# Crystals that contain sulfur: band gap and density

For 16 crystals that contain sulfur, the band gap and density were computed at the r2SCAN level with VASP. The table gives the results. No calculation was needed for the mean atomic mass, which follows from the formula.

```
crystal             mean atomic mass (u)  band gap (eV)  density (g/cm³)
ScPS4 (I-4)                         34.0           1.89             2.33
Ti2CuS4 (spinel)                    41.1           0.00             3.84
Mg6Se5S (Cm)                        47.7           3.39             3.10
Ti6FeTeS (P-6)                      55.9           0.00             5.87
BaTiS3 (P6_3/mmc)                   56.3           0.00             4.02
Mg3ZnCd2Se3S3 (Cm)                  58.0           2.26             3.91
AlCd2AgS4 (I-42m)                   61.0           1.78             4.35
Ga4TeSeS2 (Fmm2)                    68.7           0.25             4.63
TaNbW2S5O3 (Cm)                     70.8           0.00             7.27
Nb2Mo2Se3S3 (Pm)                    71.1           0.00             6.31
Ta2S5 (Pbam)                        74.6           0.80             4.69
CdSnSeS (R3m)                       85.5           0.29             5.95
Pt2SeS (P4_2)                      125.3           0.29            11.20
HgPbSeS (P4/mmm)                   129.7           0.00             8.59
Hg4TeSeS2 (Cm)                     134.1           0.00             7.63
TaAu3Te2S2 (Cmm2)                  136.4           0.93             8.00
```

As the mean atomic mass grows, the density tends to grow with it, though not in every case. AlCd2AgS4 and Ti6FeTeS go against this tendency. AlCd2AgS4 has the higher mean atomic mass (61.0 u against 55.9 u), yet its density, 4.35 g/cm³, is lower than that of Ti6FeTeS, 5.87 g/cm³.

A volume per atom of 23.26 Å³ for AlCd2AgS4, against 15.81 Å³ for Ti6FeTeS, explains why AlCd2AgS4 is the less dense crystal even though its atoms are heavier. Another exception appears for Ta2S5 and TaNbW2S5O3. The mean atomic mass of Ta2S5 is higher (74.6 u against 70.8 u), while its density of 4.69 g/cm³ is lower than the 7.27 g/cm³ of TaNbW2S5O3. The atoms of Ta2S5 are heavier than those of TaNbW2S5O3, yet Ta2S5 has the lower density. This follows from its larger volume per atom, 26.42 Å³ compared with 16.18 Å³. Of all entries, Pt2SeS has the highest density, 11.20 g/cm³, and ScPS4 the lowest, 2.33 g/cm³.